We list below the maximum gap near the Fermi level, maximum shift of a host atom and outward shift of the neighbours of 8 point defects in crystals that contain gallium. None of these numbers is measured: all come from PBEsol calculations run in VASP 6.6.1.

```
crystal     crystal structure                                                     defect  max. gap near the Fermi level (eV)  max. shift of a host atom (Å)  mean outward shift of neighbours (Å)
AlGa3As2P2                R3m           As-on-P antisite (site 2 of 2), cell of 32 atoms                                 1.1                            0.1                                   0.1
Sc2AlGa2N5               R-3m                        Ga-on-Al antisite, cell of 40 atoms                                 1.2                            0.0                                   0.0
ZnGa2O4                spinel                        Ga-on-Zn antisite, cell of 28 atoms                                 2.2                            0.1                                  −0.1
ScGaN2                   R-3m                        Ga-on-Sc antisite, cell of 28 atoms                                 1.7                            0.1                                   0.0
GaAlSb2                    Pm                 Ga vacancy (site 1 of 3), cell of 23 atoms                                 0.2                            0.3                                  −0.3
Al5GaP6                  P31m                  P vacancy (site 1 of 3), cell of 35 atoms                                 0.8                            0.3                                  −0.2
Sc5GaN6                  C2/m                 Sc vacancy (site 3 of 3), cell of 35 atoms                                 0.7                            0.2                                   0.1
AlGa2In2P5                 Cm  P vacancy (next to 1 Al, 2 Ga and 1 In), cell of 29 atoms                                 0.6                            0.8                                  −0.2
```

On the whole, the maximum shift of a host atom is smaller where the maximum gap near the Fermi level is larger, although this is a tendency and not a strict rule. The Ga-on-Zn antisite in ZnGa2O4 and the Ga-on-Al antisite in Sc2AlGa2N5 go against the tendency. Although the maximum gap near the Fermi level of the Ga-on-Zn antisite in ZnGa2O4 is larger (2.2 eV versus 1.2 eV), its maximum shift of a host atom is larger than that of the Ga-on-Al antisite in Sc2AlGa2N5 (0.1 Å versus 0.0 Å). Of all the crystals in the table, the P vacancy in AlGa2In2P5 has the largest maximum shift of a host atom, 0.8 Å, and the Ga-on-Al antisite in Sc2AlGa2N5 the smallest, 0.0 Å. Splitting the table in two, we find a mean maximum shift of a host atom of 0.4 Å for the 3 crystals that contain phosphorus and of 0.1 Å for the rest.